Calculated effective hole mass and density of crystals of three elements

This section collects effective hole mass and density for 12 crystals of three elements. The values are results of r2SCAN calculations carried out with VASP. The mean atomic mass requires no calculation of the crystal. It is obtained from the formula alone.

```
crystal          structure  hole mass (mₑ)  density (g/cm³)  mean atomic mass (u)
Na2NiO2               Immm            3.47             3.75                    27
YAlN2                 P3m1            1.81             4.19                    36
YInS2                  R3m            0.35             4.28                    67
Si2SnN4             P2_1/m            1.29             4.46                    33
Sc3Ga5N8             I-4m2            1.52             4.91                    37
BaZrO3                I4/m            2.27             5.31                    55
GaInAs2             Pmn2_1            0.06             5.44                    84
Zr7As4O8               P-1            0.76             5.55                    56
ZnCd3Te4                Cm            0.26             5.65                   114
TiSnO3    cubic perovskite            0.37             5.94                    43
Pb4Se3S              P-6m2            0.28             6.48                   137
Lu3AsSe3               R3m            0.47             8.31                   120
```

Of all entries, GaInAs2 shows the smallest effective hole mass, 0.06 mₑ, and Na2NiO2 the largest, 3.47 mₑ. When the crystals are compared pairwise, the one with the larger effective hole mass mostly has the lower mean atomic mass. An exception is found in BaZrO3 and Si2SnN4. The effective hole mass is 2.27 mₑ for BaZrO3 and 1.29 mₑ for Si2SnN4, so BaZrO3 has the larger effective hole mass, while its mean atomic mass, 55 u, is higher than that of Si2SnN4, 33 u. A further exception appears for Zr7As4O8 and TiSnO3. Here Zr7As4O8 has a larger effective hole mass, 0.76 mₑ compared with 0.37 mₑ, but a mean atomic mass that is higher, 56 u compared with 43 u. The mean effective hole mass is 0.76 mₑ for the crystals outside the group of 4 that contain oxygen, and 1.72 mₑ within that group.